Work function and mean nearest-neighbour distance across films that contain gallium

The table lists work function and mean nearest-neighbour distance for 9 films that contain gallium, calculated at the PBE level with GPAW.

| crystal | crystal structure | film | work function (eV) | mean nearest-neighbour distance (Å) |
|---|---|---|---|---|
| LiHfGa(11-20) | P-6m2 | 4.4 Å | 3.48 | 2.91 |
| SrGa2In2(010) | Imm2 | 7.3 Å | 3.79 | 2.90 |
| Hf2Ga(101) | I4/mcm | 8.3 Å | 3.72 | 2.78 |
| Li6AlGa2In(11-20) | – | 9 Å, Al at the surface | 3.73 | 2.72 |
| YGaSi(11-20) | – | 8 Å, Si at the surface | 4.11 | 2.68 |
| GaAs(11-20) | NiAs type | 7.5 Å | 5.28 | 2.66 |
| AlGa3Au4(001) | – | 13 Å, Al at the surface | 4.34 | 2.63 |
| GaAlAs2(110) | P4/mmm | 8.0 Å | 4.87 | 2.63 |
| Ti2GaAs3(11-20) | P-6m2 | 5.4 Å | 4.63 | 2.51 |

- GaAs(11-20) has the largest work function (5.28 eV), LiHfGa(11-20) the smallest (3.48 eV).
- Crystals with a larger mean nearest-neighbour distance mostly have a smaller work function.
- The trend does not hold for GaAs(11-20) and Ti2GaAs3(11-20): with a larger mean nearest-neighbour distance (2.66 Å against 2.51 Å), GaAs(11-20) has a larger work function (5.28 eV against 4.63 eV).
- The mean work function is 4.93 eV for the 3 crystals that contain arsenic and 3.86 eV for all others.